For this exercise we took 7 crystals of the CsCl type and calculated their shear modulus and product of resistivity and mean free path with PW91, using VASP 6.6.1. The results are in the table.

```
crystal  shear modulus (GPa)  resistivity × mean free path (×10⁻¹⁶ Ω m²)
GaRu                      89                                        5.82
AlFe                     100                                        6.12
TiRu                     106                                       15.13
AlRu                     105                                        5.64
TaNb                      46                                        4.09
AlCo                     108                                       17.05
AlNi                      71                                        7.36
```

The largest product of resistivity and mean free path in the table belonged to AlCo, with 17.05 ×10⁻¹⁶ Ω m², and the smallest to TaNb, with 4.09 ×10⁻¹⁶ Ω m². When we sorted the crystals by shear modulus, the product of resistivity and mean free path mostly rose along with it: where the shear modulus was higher, the product of resistivity and mean free path was usually larger too.

Not all crystals followed this. Compared with AlNi, AlRu had a higher shear modulus, 105 GPa against 71 GPa, and still a smaller product of resistivity and mean free path, 5.64 ×10⁻¹⁶ Ω m² against 7.36 ×10⁻¹⁶ Ω m². Two crystals with nearly equal shear modulus were TiRu and AlRu (106 GPa and 105 GPa). Even so, the product of resistivity and mean free path of TiRu was 15.13 ×10⁻¹⁶ Ω m² and that of AlRu was 5.64 ×10⁻¹⁶ Ω m².